The table lists band gap, mean nearest-neighbour distance and formation energy for 14 crystals of space group Cm, calculated with r2SCAN in VASP. Mean atomic masses follow from the chemical formulas and are not results of the calculations.

```
crystal,band gap (eV),mean atomic mass (u),mean nearest-neighbour distance (Å),formation energy (eV/atom)
GaInH6N2F6,5.59,21,1.4707,-1.69
Si10GeC,0.00,30,2.2137,0.16
MgCu7O8,0.00,37,1.9235,-0.82
HfTi2VO8,0.91,38,1.8628,-3.29
Al2GaSbN2,0.00,46,2.0473,-0.55
BaCaZrNbO6,0.00,46,2.1515,-3.31
ZrSi2Ge2C,0.00,51,2.1064,0.10
Ti2Ta4WC7,0.00,78,2.1724,-0.74
Al2GaBSb4,0.27,78,2.4849,0.00
Ta4Nb2AsPC4,0.00,89,2.2055,-0.26
TaWMoP3,0.00,92,2.4608,-0.69
In8SbAs6P,0.00,95,2.6301,-0.36
Hf5PCN3,0.00,98,2.2462,-1.54
Cs4Te5Se,0.74,125,3.1268,-0.91
```

The largest mean nearest-neighbour distance is found for Cs4Te5Se and the smallest mean nearest-neighbour distance for GaInH6N2F6, at 3.1268 Å and 1.4707 Å. In most cases, the mean atomic mass increases as the mean nearest-neighbour distance does.

An exception: the mean nearest-neighbour distance of Si10GeC is larger than that of ZrSi2Ge2C (2.2137 Å against 2.1064 Å), whereas its mean atomic mass is lower (30 u against 51 u). The tendency also fails for Al2GaBSb4 and Hf5PCN3. With mean nearest-neighbour distance values of 2.4849 Å and 2.2462 Å, Al2GaBSb4 has the larger mean nearest-neighbour distance, yet its mean atomic mass, 78 u, is lower than that of Hf5PCN3, 98 u. For Si10GeC and Hf5PCN3, the mean nearest-neighbour distance is nearly equal (2.2137 Å, 2.2462 Å), whereas the mean atomic mass is clearly not (30 u, 98 u).